## Calculated density of states near the Fermi level, Drude plasma energy and Poisson's ratio across crystals of space group Pmn2_1

The table below lists the density of states near the Fermi level, Drude plasma energy and Poisson's ratio of 6 crystals of space group Pmn2_1, all calculated with r2SCAN in the unnamed code.

```
crystal  DOS within 0.2 eV of the Fermi level (states/eV per atom)  Drude plasma energy (eV)  Poisson's ratio
WMoC                                                          0.52                       6.0            0.280
VWC                                                           0.49                       4.9            0.271
TiWN                                                          0.48                       4.7            0.278
ZrTiN                                                         0.45                       3.7            0.277
NbWC                                                          0.43                       5.2            0.274
HfTiN                                                         0.42                       3.7            0.257
```

The table spans Poisson's ratio values from 0.257 for HfTiN up to 0.280 for WMoC. In most cases, the crystals with a higher Poisson's ratio also show a higher density of states near the Fermi level. Exceptions exist. For ZrTiN, the Poisson's ratio is 0.277 and the density of states near the Fermi level 0.45 states/eV per atom, for VWC they are 0.271 and 0.49 states/eV per atom, so the Poisson's ratio of ZrTiN is higher while its density of states near the Fermi level is lower.